We consider 6 crystals of space group P6_3/mmc that contain nitrogen. Their lattice parameter c, density of states near the Fermi level and mean nearest-neighbour distance were calculated with VASP at the r2SCAN-L level and are listed below.

| crystal | c (Å) | DOS within 0.2 eV of the Fermi level (states/eV per atom) | mean nearest-neighbour distance (Å) |
|---|---|---|---|
| Hf2AlN | 14.234 | 0.346 | 2.410 |
| Ti2AlN | 13.592 | 0.468 | 2.264 |
| MoN | 11.446 | 0.386 | 2.165 |
| Ti2SiN | 12.746 | 0.376 | 2.230 |
| Nb2AlN | 14.428 | 0.282 | 2.358 |
| Ti2GaN | 13.254 | 0.422 | 2.255 |

Nb2AlN shows the largest lattice parameter c in the table (14.428 Å), while the smallest belongs to MoN (11.446 Å). On the whole, the crystals with the larger lattice parameter c are also those with the larger mean nearest-neighbour distance. Nb2AlN and Hf2AlN form an exception: with lattice parameter c values of 14.428 Å and 14.234 Å, the mean nearest-neighbour distance of Nb2AlN (2.358 Å) is smaller than that of Hf2AlN (2.410 Å).